# Table of density of states near the Fermi level, mean nearest-neighbour distance, density and Fermi velocity for crystals that contain mercury

In this exercise we work with 9 crystals that contain mercury, whose density of states near the Fermi level, mean nearest-neighbour distance, density and Fermi velocity were computed at the LDA level in Quantum ESPRESSO.

```
crystal     structure  DOS within 0.2 eV of the Fermi level (states/eV per atom)  mean nearest-neighbour distance (Å)  density (g/cm³)  mean Fermi velocity (×10⁵ m/s)
MgHgSb   half-Heusler                                                        0.6                                 2.91            7.550                            7.08
HgTe        NiAs type                                                        0.4                                 2.99           10.184                            7.70
HgTe        rock salt                                                        0.5                                 2.97           10.354                            9.28
Ag3Hg      Cu3Au type                                                        0.3                                 2.88           12.900                           13.28
Hg2Pb          P6/mmm                                                        0.3                                 3.04           13.888                           11.44
ZrHg3      Cu3Au type                                                        0.8                                 3.06           14.267                            4.01
CuHg3           Fm-3m                                                        0.3                                 2.88           15.026                           10.72
CuHg3      Cu3Au type                                                        0.3                                 2.96           15.098                           11.21
AuHg        NiAs type                                                        0.2                                 2.75           15.467                           11.62
```

As a rule, though not without exceptions, a higher Fermi velocity goes with a lower density of states near the Fermi level in this table. Against the tendency, HgTe (rock salt) combines a higher Fermi velocity than HgTe (NiAs type) (9.28 ×10⁵ m/s against 7.70 ×10⁵ m/s) with a density of states near the Fermi level that is higher (0.5 states/eV per atom against 0.4 states/eV per atom). Of all entries, Ag3Hg shows the highest Fermi velocity (13.28 ×10⁵ m/s), while ZrHg3 shows the lowest (4.01 ×10⁵ m/s).